## Crystals that contain yttrium: calculated band gaps

For 16 crystals that contain yttrium, the band gaps were calculated with TPSS using VASP 6.6.1, and the results are collected in the following table. The geometries were taken from an earlier relaxation with r2SCAN. The mean atomic mass listed in the table is obtained from the formula, not from the calculations. Calculations of this kind do not show whether all of these crystals can actually be made, and some of them exist only on paper.

| crystal | band gap (eV) | mean atomic mass (u) |
|---|---|---|
| YGaO3 (P6_3/mmc) | 2.8 | 41 |
| Y2O3 (P-42_1c) | 3.8 | 45 |
| KYTi2O6 (P4/mmm) | 1.7 | 32 |
| La3Y3Nb2O14 (Pm) | 3.0 | 50 |
| Na3Y3Se2S4 (P-1) | 2.2 | 52 |
| La3Y3Ta2O14 (Pm) | 3.7 | 58 |
| Y3ScO6 (R-3) | 4.8 | 41 |
| YAg (Cmcm) | 0.0 | 98 |
| Y2O3 (Pnma) | 2.8 | 45 |
| LuYRu6C4 (P6/mmm) | 0.0 | 77 |
| YNbMn2O6 (Cc) | 1.1 | 39 |
| YAl4InN6 (Cm) | 2.3 | 33 |
| YScIn2N4 (I-4m2) | 1.2 | 52 |
| LaLuY2O6 (Cm) | 4.1 | 59 |
| Y2ZnP2Br2 (R3m) | 0.2 | 66 |
| YTaO4 (C2/c) | 4.2 | 56 |

For the 10 crystals that contain oxygen, the band gap averages 3.2 eV. The remaining entries average 1.0 eV. Within this set, the mean atomic mass of a crystal gives little indication of its band gap.